Point defects in crystals that contain molybdenum: calculated maximum shift of a host atom and outward shift of the neighbours

The table below collects the maximum shift of a host atom and outward shift of the neighbours of 8 point defects in crystals that contain molybdenum, all of which were calculated at the MACE-MPA-0 level with MACE.

| crystal | crystal structure | defect | max. shift of a host atom (Å) | mean outward shift of neighbours (Å) |
|---|---|---|---|---|
| WMoN | I-4m2 | Mo-on-W antisite, cell of 30 atoms | 0.04 | 0.021 |
| W5MoN6 | Pmm2 | W vacancy (site 3 of 3), cell of 23 atoms | 0.07 | 0.006 |
| MoTeSe | – | Te-on-Se antisite, sheet, cell of 36 atoms | 0.13 | 0.084 |
| MoN | P6_3mc | N vacancy (site 2 of 2), cell of 31 atoms | 0.11 | -0.070 |
| Al8Mo3 | C2/m | Mo vacancy (12-fold site), cell of 32 atoms | 0.17 | -0.025 |
| W3Mo5 | C2/m | W vacancy (next to 5 Mo and 3 W), cell of 31 atoms | 0.04 | -0.014 |
| WMoSi4 | Cmmm | W vacancy, cell of 35 atoms | 0.04 | -0.022 |
| WMo3N4 | P-6m2 | N vacancy (next to 3 Mo and 3 W), cell of 31 atoms | 0.07 | -0.061 |

Those 5 crystals in the table that contain tungsten show a mean maximum shift of a host atom of 0.05 Å, the rest one of 0.14 Å. Within this table, the maximum shift of a host atom and the outward shift of the neighbours show no clear relation to each other.